### Density and volume per atom of crystals that contain zinc from calculation

For 16 crystals that contain zinc I calculated the density and volume per atom with HSE06, running the calculations in VASP. The results are in the table that follows. The mean atomic mass is not a result of the calculations. It follows from the formula.

| crystal | density (g/cm³) | volume per atom (Å³) | mean atomic mass (u) |
|---|---|---|---|
| ZnSiO3 (R3c) | 5.61 | 8.375 | 28.29 |
| Zn4Ge2SnPbAs8 (C2) | 5.71 | 24.219 | 83.25 |
| Na2ZnSnSe3S (Cm) | 4.06 | 25.530 | 62.38 |
| ZnSnSb2 (I-42d) | 5.63 | 31.541 | 106.90 |
| Mg3ZnSe2S2 (Pm) | 3.17 | 23.617 | 45.04 |
| MgZnSe2 (Pmc2_1) | 4.16 | 24.727 | 61.91 |
| ZnHg2PbSe4 (R3m) | 6.84 | 30.030 | 123.71 |
| ZnHg3TeSe2S (Amm2) | 7.18 | 28.449 | 123.09 |
| MgZnO2 (P4/mmm) | 5.28 | 9.571 | 30.42 |
| ZnBeGeSnP4 (Aem2) | 4.04 | 19.999 | 48.70 |
| ZnGeO3 (Amm2) | 4.29 | 14.385 | 37.20 |
| Zn2GeSnP4 (I-4) | 4.32 | 21.405 | 55.75 |
| ZnCu2GeS4 (Ama2) | 4.33 | 18.857 | 49.17 |
| ZnSnAsP (I2_12_12_1) | 5.01 | 24.041 | 72.50 |
| Zn2GaAgSe4 (I-42m) | 5.39 | 24.052 | 78.03 |
| Zn2InCuS4 (I-42m) | 4.39 | 20.699 | 54.67 |

Of all the crystals here, ZnSnSb2 has the largest volume per atom (31.541 Å³), while ZnSiO3 has the smallest (8.375 Å³). On the whole, the volume per atom is larger where the mean atomic mass is higher, though not in every case. The tendency does not hold for Zn4Ge2SnPbAs8 and Na2ZnSnSe3S. The mean atomic mass of Zn4Ge2SnPbAs8 is 83.25 u and that of Na2ZnSnSe3S is 62.38 u, but the volume per atom of Zn4Ge2SnPbAs8, 24.219 Å³, is smaller than the 25.530 Å³ of Na2ZnSnSe3S. The mean volume per atom is 10.777 Å³ for the 3 crystals that contain oxygen and 24.397 Å³ for all other crystals here.